### Crystals of space group Fm-3m: density and volume per atom

Here are 9 crystals of space group Fm-3m with their density and volume per atom. The values come from BLYP+D3(BJ) calculations run in VASP. The values for mean atomic mass follow from the formula alone and weren't calculated.

```
crystal,density (g/cm³),mean atomic mass (u),volume per atom (Å³)
LaH3,5.66,35.5,10.4
Mn3Si,7.33,48.2,10.9
Li3Rh,4.53,30.9,11.3
Ti3Si,5.00,42.9,14.2
Li3Sn,3.86,34.9,15.0
Ba2CaMoO6,5.61,50.7,15.0
Na3Ga,2.50,34.7,23.0
Na3In,2.99,45.9,25.5
Rb3Tl,3.69,115.2,51.9
```

The volume per atom and the density tend to move in opposite directions here. Where the volume per atom is larger, the density is usually lower. Ba2CaMoO6 and Li3Rh go against it. The volume per atom of Ba2CaMoO6 is larger than that of Li3Rh (15.0 Å³ and 11.3 Å³), but the density of Ba2CaMoO6 is higher: 5.61 g/cm³ compared with 4.53 g/cm³. Even though its atoms take up more room, Ba2CaMoO6 comes out denser than Li3Rh. The reason is the mean atomic mass, 50.7 u for Ba2CaMoO6 versus 30.9 u for Li3Rh. Since density is that mass divided by the volume per atom, the heavier atoms more than make up for the extra volume.